Density of states near the Fermi level, volume per atom and Fermi velocity of crystals of two elements

The following table gathers 12 crystals of two elements, together with their density of states near the Fermi level, volume per atom and Fermi velocity as calculated at the r2SCAN+D3(BJ) level in VASP 6.6.1. Only the mean atomic mass stands apart here, as it is obtained from the formula and not from the calculations.

```
crystal            DOS within 0.2 eV of the Fermi level (states/eV per atom)  volume per atom (Å³)  mean atomic mass (u)  mean Fermi velocity (×10⁵ m/s)
SnAs (rock salt)                                                       0.297                23.257                  96.8                          15.494
InSb (I-4m2)                                                           0.378                26.980                 118.3                          12.752
AlSb (I-4m2)                                                           0.355                22.751                  74.4                          12.375
InTe (rock salt)                                                       0.455                29.621                 121.2                           9.927
LiC (WC type)                                                          0.299                 7.767                   9.5                           9.629
YCl (CsCl type)                                                        0.324                20.204                  62.2                           8.975
CuS (rock salt)                                                        0.503                14.015                  47.8                           7.847
PbP (P-3m1)                                                            0.527                23.757                 119.1                           7.764
BaSi2 (P6/mmm)                                                         0.559                24.774                  64.5                           5.890
LiC (rock salt)                                                        0.546                 9.413                   9.5                           5.621
NiSe2 (CdI2 type)                                                      0.438                17.812                  72.2                           4.994
CuS (Pmmn)                                                             0.568                15.626                  47.8                           4.296
```

The density of states near the Fermi level is highest for CuS (Pmmn), at 0.568 states/eV per atom, and lowest for SnAs, at 0.297 states/eV per atom. If you plot the Fermi velocity against the density of states near the Fermi level, most points follow a falling trend, so a higher density of states near the Fermi level usually means a lower Fermi velocity. Contrary to this tendency, InSb has a higher density of states near the Fermi level than LiC (WC type) (0.378 states/eV per atom against 0.299 states/eV per atom), while its Fermi velocity is higher (12.752 ×10⁵ m/s against 9.629 ×10⁵ m/s). Although the density of states near the Fermi level of SnAs (0.297 states/eV per atom) is close to that of LiC (WC type) (0.299 states/eV per atom), the Fermi velocity is 15.494 ×10⁵ m/s for SnAs and 9.629 ×10⁵ m/s for LiC (WC type).